# Calculated mean nearest-neighbour distance and density for crystals that contain palladium

The table lists the mean nearest-neighbour distance and density of 7 crystals that contain palladium, calculated with MACE-MPA-0 in MACE 0.3.16. The mean atomic mass follows from the formula alone and does not depend on the calculations.

\begin{tabular}{lrrrr}
\hline
crystal & structure & mean nearest-neighbour distance (Å) & density (g/cm³) & mean atomic mass (u) \\
\hline
LaPd2 & P6/mmm & 2.8333 & 8.6 & 117 \\
PdPt & R-3m & 2.7878 & 16.2 & 151 \\
Fe2PdPt & C2/m & 2.6768 & 12.1 & 103 \\
PdS & NiAs type & 2.5596 & 6.9 & 69 \\
PdPt5Si5Ge & Pm & 2.4419 & 12.2 & 108 \\
KLaPdO3 & C2/m & 2.2225 & 5.5 & 55 \\
Ba2Ca2MgPd3O8 & P4/mmm & 2.1519 & 5.3 & 52 \\
\hline
\end{tabular}

Where the mean atomic mass is higher, the mean nearest-neighbour distance is usually larger too. Compared with LaPd2, PdPt has a higher mean atomic mass (151 u against 117 u) but a smaller mean nearest-neighbour distance (2.7878 Å against 2.8333 Å), contrary to the trend.